## Crystals that contain hafnium and their densities of states near the Fermi level

Below you will find 8 crystals that contain hafnium. Their densities of states near the Fermi level were computed with PBEsol in CP2K. We did not relax the structures with the same method. They had already been relaxed with PBE+D3(BJ). The mean atomic mass in the table is not a calculated result. It follows directly from the formula.

```
crystal,structure,mean atomic mass (u),DOS within 0.2 eV of the Fermi level (states/eV per atom)
ZrHf2Te2Se4,C2/m,113.25,0.192
ZrHfTe2Se2,Pm,113.81,0.227
ZrHf2Te3Se3,P3m1,118.66,0.248
HfPbPN,R3m,107.67,0.300
HfTaSe4,P2/m,112.55,0.346
HfVSe4,P2/m,90.89,0.451
HfVS4,P2/m,59.61,0.462
HfMoTeS3,P3m1,83.04,0.581
```

If you compare pairs of crystals, the one with the higher density of states near the Fermi level mostly has the lower mean atomic mass. The tendency does not hold for ZrHf2Te3Se3 and ZrHf2Te2Se4. The density of states near the Fermi level of ZrHf2Te3Se3 is 0.248 states/eV per atom and that of ZrHf2Te2Se4 is 0.192 states/eV per atom, but the mean atomic mass of ZrHf2Te3Se3 (118.66 u) is higher than that of ZrHf2Te2Se4 (113.25 u). The highest density of states near the Fermi level in the table belongs to HfMoTeS3 (0.581 states/eV per atom). The lowest density of states near the Fermi level belongs to ZrHf2Te2Se4 (0.192 states/eV per atom).